The table lists the surface energy and density of states near the Fermi level of 9 films with (010) faces, calculated with PBE in GPAW 26.7.0 with local orbitals.

| crystal | crystal structure | film | surface energy (J/m²) | DOS within 0.2 eV of the Fermi level (states/eV per atom) |
|---|---|---|---|---|
| Nb2Se3(010) | P2_1/m | 3.4 Å | 0.65 | 1.1 |
| CoReP(010) | Pnma | 7.6 Å | 2.38 | 0.9 |
| TaNbSe3(010) | P2_1/m | 3.4 Å | 0.64 | 0.8 |
| TiNbO4(010) | Cmmm | 6.8 Å | 0.59 | 0.7 |
| W2SiGe3(010) | Amm2 | 4.7 Å | 1.64 | 0.6 |
| Si6Ge2SnC3(010) | Cm | 5.4 Å | 1.36 | 0.4 |
| TaPO(010) | P2_1/c | 8.5 Å | 1.25 | 0.3 |
| GaAlSb2(010) | Cm | 11.2 Å | 0.33 | 0.3 |
| Pt2SiGe(010) | Pmn2_1 | 11.6 Å | 1.23 | 0.3 |

A mean density of states near the Fermi level of 0.9 states/eV per atom is obtained for the 3 crystals that contain niobium, compared with 0.5 states/eV per atom for the others. No clear relation between the density of states near the Fermi level and the surface energy is seen in this table.